## On the mean nearest-neighbour distance, density of states near the Fermi level and elastic constant C12 of crystals of space group P4/mmm that contain indium

In this section we turn to 10 crystals of space group P4/mmm that contain indium, whose mean nearest-neighbour distance, density of states near the Fermi level and elastic constant C12 were calculated with PBEsol using GPAW 26.7.0 and are set out in the table below.

```
crystal  mean nearest-neighbour distance (Å)  DOS within 0.2 eV of the Fermi level (states/eV per atom)  C12 (GPa)
YInN2                                   2.38                                                        0.1       76.6
InCuPt2                                 2.75                                                        0.3      159.0
InCuAg2                                 2.80                                                        0.3      121.1
ZrZn2In                                 2.91                                                        0.3       72.6
LuIn2Ge                                 3.00                                                        0.4       53.8
InAuSn2                                 3.06                                                        0.4       56.8
GaInSe2                                 2.81                                                        0.4       46.0
LuGaIn2                                 3.08                                                        0.4       41.8
InCuPb2                                 3.18                                                        0.4       56.7
Ga2InCu                                 2.87                                                        0.4       57.6
```

The elastic constants C12 range from 41.8 GPa for LuGaIn2 up to 159.0 GPa for InCuPt2. A tendency can be seen between the two properties, in that a higher density of states near the Fermi level usually comes with a lower elastic constant C12. Compare InCuPt2 and YInN2. Although the density of states near the Fermi level of InCuPt2 is higher (0.3 states/eV per atom against 0.1 states/eV per atom), its elastic constant C12 (159.0 GPa) is higher than the 76.6 GPa of YInN2. Among the 4 crystals that contain copper, the elastic constant C12 is 98.6 GPa on average, while the remaining crystals give a mean of 57.9 GPa.